Table of defect formation energy and maximum shift of a host atom for point defects in crystals that contain oxygen

Here you find 15 point defects in crystals that contain oxygen with their defect formation energy and maximum shift of a host atom, each calculated with SevenNet-l3i5 in SevenNet.

```
crystal     crystal structure                                                     defect  defect formation energy (eV)  max. shift of a host atom (Å)
Sr2ZrTiO6                I4/m                        Ti-on-Sr antisite, cell of 30 atoms                           2.7                          0.811
SiGeSn2O8                C2/m  O vacancy (next to 1 Ge, 1 Si and 1 Sn), cell of 35 atoms                           3.6                          0.784
Hf3SnO8                  Immm                  O vacancy (site 3 of 3), cell of 23 atoms                           5.0                          0.685
HfTiPb2O6                P4mm                 O vacancy (next to 2 Hf), cell of 29 atoms                           5.4                          0.562
Zr3TiO8                 I-42m                          Ti interstitial, cell of 25 atoms                           1.3                          0.415
ZnSb2O4              P4_2/mbc        O vacancy (next to 1 Sb and 2 Zn), cell of 27 atoms                           3.9                          0.414
YNbO4                    P2_1                  O vacancy (site 1 of 4), cell of 23 atoms                           4.7                          0.381
LuScSi2O7                  C2                  O vacancy (site 3 of 4), cell of 32 atoms                           5.8                          0.361
La3Al2GaO9              P-3m1                               Al vacancy, cell of 44 atoms                          10.8                          0.330
CaHf2PbO6                Imm2                  O vacancy (site 1 of 3), cell of 39 atoms                           6.5                          0.298
In2Ge2O7                Fd-3m                        In-on-Ge antisite, cell of 44 atoms                           2.0                          0.274
Mg4HfTiO8                C2/m                           H interstitial, cell of 29 atoms                           1.1                          0.257
Y2TaNbO8                   P2                  O vacancy (site 3 of 4), cell of 23 atoms                           6.5                          0.163
AgO                  P4_2/mmc                           H interstitial, cell of 33 atoms                           1.8                          0.143
Si3GeO8                  Cmmm          Ge-on-Si antisite (site 1 of 2), cell of 24 atoms                           3.3                          0.083
```

Of all entries, the Ti-on-Sr antisite in Sr2ZrTiO6 shows the largest maximum shift of a host atom (0.811 Å) and the Ge-on-Si antisite in Si3GeO8 the smallest (0.083 Å). If you sort by defect formation energy, the maximum shifts of a host atom come out with no clear pattern.